Minimum direct gaps, calculated for crystals of space group Cm

For 9 crystals of space group Cm, minimum direct gaps were calculated with SCAN in GPAW, and the table gives the results. Structures come from an earlier relaxation with PBEsol. The mean atomic masses are fixed by the formulas and were not calculated.

```
crystal	minimum direct gap (eV)	mean atomic mass (u)
AlGa2N3	3.13	34.74
AlGa5N6	2.80	38.30
Al2GaInP4	2.06	45.30
Al3Ga2As3P2	2.13	50.71
Al3Ga3As4P2	1.49	54.31
Ge2TeS	0.51	76.23
Ga2In4As3P3	0.56	76.37
Ga4Sb2AsP	0.40	78.54
GaIn2As2P	0.45	80.03
```

The minimum direct gap is largest for AlGa2N3 and smallest for Ga4Sb2AsP. Where the mean atomic mass is higher, the minimum direct gap is mostly smaller. The tendency fails for Al3Ga2As3P2 and Al2GaInP4: mean atomic mass 50.71 u against 45.30 u, minimum direct gap 2.13 eV against 2.06 eV. The crystal with the higher mean atomic mass, Al3Ga2As3P2, has the larger minimum direct gap.